**Maximum atomic spin moment and maximum gap near the Fermi level: results for point defects in crystals that contain silicon**

For 7 point defects in crystals that contain silicon, we calculated maximum atomic spin moment and maximum gap near the Fermi level with LDA in Quantum ESPRESSO 7.5. The results are in the table. The relaxed structures come from PBE.

```json
[
  {"crystal": "SiO2", "crystal structure": "P6_322", "defect": "B-doped, cell of 36 atoms", "max. spin moment of an atom (μB)": 0.16, "max. gap near the Fermi level (eV)": 5.05},
  {"crystal": "SiGeN2O", "crystal structure": "Cm", "defect": "Si vacancy, cell of 29 atoms", "max. spin moment of an atom (μB)": 0.59, "max. gap near the Fermi level (eV)": 2.31},
  {"crystal": "Si2GeN4", "crystal structure": "Pm", "defect": "12.5% C", "max. spin moment of an atom (μB)": 0.36, "max. gap near the Fermi level (eV)": 2.23},
  {"crystal": "LiSi2N3", "crystal structure": "Cmc2_1", "defect": "Sb-doped, cell of 36 atoms", "max. spin moment of an atom (μB)": 0.23, "max. gap near the Fermi level (eV)": 1.94},
  {"crystal": "Si3N4", "crystal structure": "I-43d", "defect": "N vacancy, cell of 27 atoms", "max. spin moment of an atom (μB)": 0.04, "max. gap near the Fermi level (eV)": 1.89},
  {"crystal": "SiC", "crystal structure": "P6_3mc", "defect": "Si vacancy (site 1 of 2), cell of 31 atoms", "max. spin moment of an atom (μB)": 0.03, "max. gap near the Fermi level (eV)": 0.81},
  {"crystal": "ZrSiC2", "crystal structure": "R3m", "defect": "Si vacancy, cell of 27 atoms", "max. spin moment of an atom (μB)": 0.00, "max. gap near the Fermi level (eV)": 0.80}
]
```

- Where the maximum atomic spin moment is larger, the maximum gap near the Fermi level is usually larger too.
- Compare Si2GeN4 with 12.5% C and B-doped SiO2. Si2GeN4 with 12.5% C has a larger maximum atomic spin moment (0.36 μB, against 0.16 μB for B-doped SiO2), but a smaller maximum gap near the Fermi level (2.23 eV, against 5.05 eV).
- The 4 crystals that contain nitrogen have a mean maximum atomic spin moment of 0.30 μB. For the others, the mean is 0.06 μB.